### The lattice parameter a and density of crystals with the cubic perovskite structure

The table lists the lattice parameter a and density of 10 crystals with the cubic perovskite structure. The values were calculated with PBEsol+D3(BJ) in GPAW 26.7.0. The column for mean atomic mass is taken from the formula of each crystal. It is not a calculated result.

| crystal | a (Å) | mean atomic mass (u) | density (g/cm³) |
|---|---|---|---|
| CsPbCl3 | 5.54 | 89.29 | 4.36 |
| BaPbO3 | 4.25 | 78.51 | 8.52 |
| CsSnI3 | 6.02 | 126.46 | 4.80 |
| CsPbBr3 | 5.80 | 115.96 | 4.93 |
| SrNbO3 | 3.99 | 45.70 | 5.99 |
| PbZrO3 | 4.11 | 69.28 | 8.29 |
| KAlO3 | 3.79 | 22.82 | 3.49 |
| SrFeO3 | 3.77 | 38.29 | 5.92 |
| BaTaO3 | 4.06 | 73.26 | 9.12 |
| HfPbO3 | 4.10 | 86.74 | 10.44 |

These crystals show no clear trend in the density with the lattice parameter a. The mean density is 7.40 g/cm³ for the 7 crystals that contain oxygen. It is 4.70 g/cm³ for the rest.